### Computed maximum gap near the Fermi level and maximum atomic spin moment for a set of point defects in crystals that contain arsenic

Calculations with LDA, carried out in CP2K 2026.2, gave the maximum gap near the Fermi level and maximum atomic spin moment of 9 point defects in crystals that contain arsenic shown in the table. These calculations were performed on structures previously relaxed with PBEsol.

| crystal | crystal structure | defect | max. gap near the Fermi level (eV) | max. spin moment of an atom (μB) |
|---|---|---|---|---|
| AsI3 | – | Ge-doped, sheet, cell of 32 atoms | 1.735 | 0.15 |
| YAsO4 | I4_1/amd | As interstitial, cell of 37 atoms | 0.977 | 0.48 |
| B2SbAs | R3m | Sb vacancy, cell of 27 atoms | 0.958 | 0.71 |
| Al4GaAsP4 | R3m | Ga-on-As antisite, cell of 70 atoms | 0.563 | 0.00 |
| Al8SbAs7 | C2 | Al-on-As antisite (site 1 of 4), cell of 32 atoms | 0.560 | 0.00 |
| Al2AsP | R3m | Al-on-As antisite, +1.2% biaxial strain in the (0001) plane, cell of 28 atoms | 0.534 | 0.63 |
| AlGaAsP | Pmm2 | As interstitial, cell of 33 atoms | 0.491 | 0.30 |
| B3SbAsP | P3m1 | As vacancy, cell of 23 atoms | 0.438 | 0.77 |
| Al3GaSbAs2P | Pm | Ga-on-P antisite, cell of 32 atoms | 0.284 | 0.02 |

The maximum atomic spin moment and the maximum gap near the Fermi level did not show any consistent trend with respect to each other in this set. The largest maximum gap near the Fermi level in the set belonged to Ge-doped AsI3, at 1.735 eV, while the Ga-on-P antisite in Al3GaSbAs2P had the smallest maximum gap near the Fermi level, at 0.284 eV.